# Table of maximum zone-centre phonon frequency without LO shift, shear modulus and band gap for a set of crystals of space group Fd-3m

Listed below are the maximum zone-centre phonon frequency without LO shift, shear modulus and band gap of 8 crystals of space group Fd-3m. All values are calculated, with PBEsol as the method and the unnamed code as the program.

| crystal | max. phonon at Γ, no LO shift (cm⁻¹) | shear modulus (GPa) | band gap (eV) |
|---|---|---|---|
| In3Te4 | 148.1 | 6.20 | 0.000 |
| NaIn | 173.7 | 13.14 | 0.000 |
| Ga3Te4 | 181.7 | 10.65 | 0.000 |
| LiAl | 368.6 | 35.02 | 0.000 |
| Sr2NF | 452.5 | 37.98 | 1.442 |
| Ti2Sb2O7 | 748.1 | 77.92 | 1.928 |
| Hf2Sb2O7 | 765.0 | 76.98 | 2.160 |
| Sc2Zr2O7 | 787.2 | 81.87 | 1.720 |

On the whole, maximum zone-centre phonon frequency without LO shift and shear modulus move in the same direction across the table, although individual crystals depart from this. The comparison of Ga3Te4 with NaIn runs against this tendency. Although the maximum zone-centre phonon frequency without LO shift of Ga3Te4 is higher, at 181.7 cm⁻¹ compared with 173.7 cm⁻¹, its shear modulus of 10.65 GPa is lower than the 13.14 GPa of NaIn. The highest maximum zone-centre phonon frequency without LO shift in the table belongs to Sc2Zr2O7 (787.2 cm⁻¹), the lowest to In3Te4 (148.1 cm⁻¹).